Ionisation energy and band gap of single layers that contain bromine

Here you will find 15 single layers that contain bromine, each with its ionisation energy and band gap as calculated in VASP at the r2SCAN+D3(BJ) level.

```
crystal,ionisation energy (eV),band gap (eV)
InBr3,7.65,3.588
CdBr2,7.60,3.963
Bi2BrClO2,7.59,3.010
BiBrO,7.56,2.872
BiBr3,7.47,3.382
ZrPbBr6,7.26,3.058
Mg4I5Br3,6.77,4.370
ZrBrN,6.71,2.252
IrBr3,6.05,2.110
NbS2Br2,5.88,1.909
Nb2SeS3Br4,5.84,1.688
NbSeSBr2,5.80,1.481
AuBr,5.55,2.340
MoTe4Br,5.34,1.295
La2GeBr2,4.89,0.672
```

A larger band gap tends to come with a higher ionisation energy in this table. Mg4I5Br3 does not fit this tendency. Its band gap is larger than that of Bi2BrClO2 (4.370 eV against 3.010 eV), yet its ionisation energy is lower (6.77 eV against 7.59 eV).